Calculations with SevenNet-0+D3(BJ), performed in SevenNet, provide the Young's modulus, bulk modulus and volume per atom of 11 crystals that contain oxygen, which are shown in the table.

| crystal | Young's modulus (GPa) | bulk modulus (GPa) | volume per atom (Å³) |
|---|---|---|---|
| MgZnCo4O8 (F-43m) | 152 | 279.02 | 9.539 |
| SiGeSn2O8 (Pmmm) | 267 | 214.62 | 10.648 |
| LuAlSi2O7 (C2/m) | 141 | 141.92 | 10.841 |
| Zr3HfO8 (C2/c) | 149 | 163.22 | 11.354 |
| LuTaO4 (P2_1) | 222 | 177.52 | 11.536 |
| ScAl2BiO6 (P2_1/c) | 147 | 128.44 | 11.980 |
| TaIn2SbO8 (Cm) | 89 | 93.02 | 13.014 |
| Sc2CdO4 (spinel) | 134 | 140.30 | 13.144 |
| LaY3Zr4O14 (R-3m) | 204 | 164.06 | 13.599 |
| CaZrI2O2 (P4mm) | 58 | 34.01 | 21.660 |
| Rb2NiO2 (I4/mmm) | 30 | 25.45 | 22.478 |

Crystals with a larger volume per atom tend to have a lower bulk modulus, although the relation is not strict. A case that does not fit is that of LaY3Zr4O14 and ScAl2BiO6. The volume per atom is 13.599 Å³ for LaY3Zr4O14 and 11.980 Å³ for ScAl2BiO6, and the bulk modulus is 164.06 GPa and 128.44 GPa, so the crystal with the larger volume per atom here has the higher bulk modulus. The same kind of departure appears when LuTaO4 is compared with LuAlSi2O7. At 11.536 Å³, the volume per atom of LuTaO4 is larger than that of LuAlSi2O7, which is 10.841 Å³, but the bulk modulus of LuTaO4, at 177.52 GPa, is higher than the value of 141.92 GPa for LuAlSi2O7.